# A look at the static permittivity, electronic permittivity and Poisson's ratio of crystals that contain bromine

Using the unnamed code and PBEsol, I worked out the static permittivity, electronic permittivity and Poisson's ratio of 11 crystals that contain bromine. The results are gathered in the table.

```
crystal	static relative permittivity	electronic relative permittivity	Poisson's ratio
Na6CdBr8 (Fm-3m)	6.38	3.059	0.260
ScBr2Cl (Pm)	6.79	3.664	0.215
CaBr2 (Pnnm)	7.52	3.316	0.289
Cs2ZrBr6 (Fm-3m)	7.75	3.637	0.269
Cs4BrCl3 (Im-3m)	8.84	3.028	0.254
Ba4I2BrClF4 (I4mm)	9.39	3.474	0.282
La2Br5Cl (Pm)	9.67	4.533	0.278
Ac4BrCl3O4 (I4mm)	13.87	4.264	0.294
KLi3Tl2I3Br3 (Cm)	17.07	4.517	0.311
Li4AgBr2Cl3 (Immm)	20.77	3.673	0.295
Bi2IBrO2 (Pmn2_1)	27.97	7.474	0.285
```

Crystals with a higher Poisson's ratio mostly turn out to have a higher static permittivity as well. The rule does not hold for CaBr2 compared with La2Br5Cl. Its Poisson's ratio is higher (0.289 versus 0.278), but its static permittivity is lower (7.52 versus 9.67). I found another exception in Ac4BrCl3O4 and Bi2IBrO2. Although Ac4BrCl3O4 has the higher Poisson's ratio of the two, 0.294 versus 0.285, its static permittivity is lower: 13.87 against 27.97 for Bi2IBrO2. KLi3Tl2I3Br3 has the highest Poisson's ratio here (0.311), while ScBr2Cl sits at the other end with 0.215. The 3 crystals that contain iodine have a mean Poisson's ratio of 0.293, the others one of 0.269. Whether each of these crystals can be made is not something these calculations reveal, and some of them are known only on paper.